## Calculated mean nearest-neighbour distance and surface energy of films with (110) faces

Here we have 10 films with (110) faces. For each one the table gives the mean nearest-neighbour distance and surface energy. These are calculated values, from PET-OMAD-S runs in UPET 0.3.1.

```
crystal      crystal structure    film  mean nearest-neighbour distance (Å)  surface energy (J/m²)
Ti2N(110)               rutile   6.9 Å                                 2.02                  2.319
ZrHfN2(110)             P4/mmm   4.6 Å                                 2.18                  1.457
ZnS(110)           zinc blende   3.8 Å                                 2.24                  0.419
AlAs(110)          zinc blende   6.0 Å                                 2.45                  0.817
Cu(110)                    fcc   8.8 Å                                 2.46                  1.965
MgS(110)             rock salt   7.3 Å                                 2.46                  0.927
HfPtSi(110)       half-Heusler  10.8 Å                                 2.54                  2.158
TaW(110)                  Cmme   5.2 Å                                 2.59                  3.285
Li3Cd(110)               Fm-3m   9.3 Å                                 2.80                  0.550
CsRb3(110)               Fm-3m  12.0 Å                                 4.83                  0.045
```

Which crystal has the highest surface energy? It is TaW(110), at 3.285 J/m². The lowest belongs to CsRb3(110), at 0.045 J/m². Now compare mean nearest-neighbour distance and surface energy. In this table there is no clear relation between them.